This table holds calculated values of the change in volume per atom, substitution energy and distance to the site's neighbours for 18 chlorine-doped crystals. The calculations were done in MACE at the MACE-MPA-0 level.

```
crystal     crystal structure                      defect  change in volume (%)  substitution energy (eV)  mean distance to neighbours (Å)
GeSnSeS3                 C2/m  Cl-doped, cell of 24 atoms                   1.9                    -0.996                           2.7885
LiGaS2                  I-42d  Cl-doped, cell of 32 atoms                  -0.2                    -0.217                           2.5495
Hf2CN                    C2/m  Cl-doped, cell of 32 atoms                   2.3                     2.394                           2.4950
GeSe2                   I-42d  Cl-doped, cell of 24 atoms                   1.4                    -0.511                           2.4335
AlAgTe2                 I-42d  Cl-doped, cell of 32 atoms                   0.8                    -0.269                           3.1583
Y2SiGeO7                   Cm  Cl-doped, cell of 33 atoms                   2.4                     3.411                           2.2060
NaLaSeO                   R3m  Cl-doped, cell of 52 atoms                  -0.8                    -0.919                           2.9367
ZrSeS                    Imma  Cl-doped, cell of 24 atoms                  -0.6                    -1.213                           2.7698
LiFeP                  P4/nmm  Cl-doped, cell of 24 atoms                   0.8                     1.471                           2.3702
Ba3HfTi2O9               Pmm2  Cl-doped, cell of 30 atoms                   5.9                     3.265                           2.4987
Cu3BiS3            P2_12_12_1  Cl-doped, cell of 28 atoms                   0.0                    -0.318                           2.8159
CsOs2O6                 Fd-3m  Cl-doped, cell of 36 atoms                   2.0                     0.993                           2.4249
Hf2W2C3                  R-3m  Cl-doped, cell of 28 atoms                   3.4                     2.446                           2.4809
FeS2                     Pnnm  Cl-doped, cell of 24 atoms                   1.2                     0.749                           2.3533
MgZn5O6                  P3m1  Cl-doped, cell of 48 atoms                   2.6                     3.060                           2.3490
TiRu3O8                  Cmmm  Cl-doped, cell of 24 atoms                   3.1                     1.796                           2.2537
Ca4Te3Se                Pm-3m  Cl-doped, cell of 32 atoms                   0.1                    -0.062                           3.3051
CdGeP2                  I-42d  Cl-doped, cell of 32 atoms                   2.0                    -0.275                           2.7931
```

Crystals with a larger change in volume per atom mostly have a higher substitution energy as well, although this is a tendency rather than a strict rule. An exception appears with Cl-doped GeSnSeS3 and Cl-doped LiGaS2. The substitution energy of Cl-doped GeSnSeS3 is lower (-0.996 eV, against -0.217 eV for Cl-doped LiGaS2), even though Cl-doped GeSnSeS3 has the larger change in volume per atom (1.9 %, against -0.2 %).